Using UPET at the PET-OMAD-S level, we obtain the maximum zone-centre phonon frequency without LO shift, volume per atom, density and formation energy of 14 crystals of space group P3m1, listed in the table.

| crystal | max. phonon at Γ, no LO shift (cm⁻¹) | volume per atom (Å³) | density (g/cm³) | formation energy (eV/atom) |
|---|---|---|---|---|
| Ta2WSi3C6 | 811 | 11.991 | 8.10 | 0.121 |
| Ag9Sn5 | 170 | 20.087 | 9.24 | 0.089 |
| Zr2Si4Ge3C3 | 712 | 17.409 | 4.36 | 0.072 |
| Al2In2Sb3P | 403 | 29.352 | 4.81 | -0.120 |
| Al2InAs3 | 357 | 24.596 | 4.43 | -0.333 |
| TaNb2WC2 | 662 | 13.348 | 11.91 | -0.463 |
| ZnPbSeS | 296 | 27.635 | 5.76 | -0.472 |
| HfNbWC3 | 675 | 11.101 | 12.25 | -0.537 |
| Ca2Mg4Bi3P | 296 | 27.213 | 5.10 | -0.633 |
| ZrW2MoN4 | 930 | 10.380 | 12.22 | -0.718 |
| CaMg2BiAs | 253 | 26.099 | 4.74 | -0.727 |
| Y3Sc2InSb6 | 224 | 27.148 | 6.13 | -0.875 |
| MgCd2S3 | 351 | 23.994 | 3.98 | -0.894 |
| Sc2AlGaN4 | 732 | 12.513 | 4.03 | -1.338 |

Crystals with a higher maximum zone-centre phonon frequency without LO shift mostly have a smaller volume per atom. Al2In2Sb3P departs from this tendency. Its maximum zone-centre phonon frequency without LO shift is higher than that of Ag9Sn5 (403 cm⁻¹ against 170 cm⁻¹), but its volume per atom is larger (29.352 Å³ against 20.087 Å³). Averaging over the 4 crystals that contain tungsten, we obtain a volume per atom of 11.705 Å³. The remaining crystals average 23.605 Å³.